## Distance to the site's neighbours, substitution energy and change in volume per atom of arsenic-doped crystals

Here we look at 9 arsenic-doped crystals. For each one, the distance to the site's neighbours, substitution energy and change in volume per atom were computed with PBEsol, using GPAW, and the results are collected in the table.

```
crystal    crystal structure                      defect  mean distance to neighbours (Å)  substitution energy (eV)  change in volume (%)
Si5GeSn2                Cmm2  As-doped, cell of 32 atoms                           2.5643                       0.3                   0.5
Ca4SiGe               P4/mmm  As-doped, cell of 24 atoms                           3.1154                      -1.2                  -1.1
Cd2SeS                  R-3m  As-doped, cell of 28 atoms                           2.7421                       1.8                   0.8
Si3Ge                  P-6m2  As-doped, cell of 32 atoms                           2.4577                       0.4                   0.3
W3Si5Ge                   Cm  As-doped, cell of 27 atoms                           2.6628                       1.2                   0.9
HfTi3Si8                Amm2  As-doped, cell of 36 atoms                           2.5398                       0.7                   0.6
Si7Ge                     Cm  As-doped, cell of 32 atoms                           2.4273                       0.3                  -0.2
Si2Ge3C                   Cm  As-doped, cell of 36 atoms                           2.0128                       0.5                   0.2
Na14Mn2O9                P-3  As-doped, cell of 25 atoms                           2.7623                       3.9                  11.4
```

In this table, substitution energy and change in volume per atom tend to move in the same direction, with a higher substitution energy in most cases pairing with a larger change in volume per atom. The trend breaks for As-doped Si2Ge3C and As-doped Si5GeSn2: As-doped Si2Ge3C has a higher substitution energy (0.5 eV, against 0.3 eV for As-doped Si5GeSn2), but the change in volume per atom of As-doped Si2Ge3C is smaller, at 0.2 % against 0.5 %. These are neutral defects. Their energies are for exchanging atoms with the pure elements.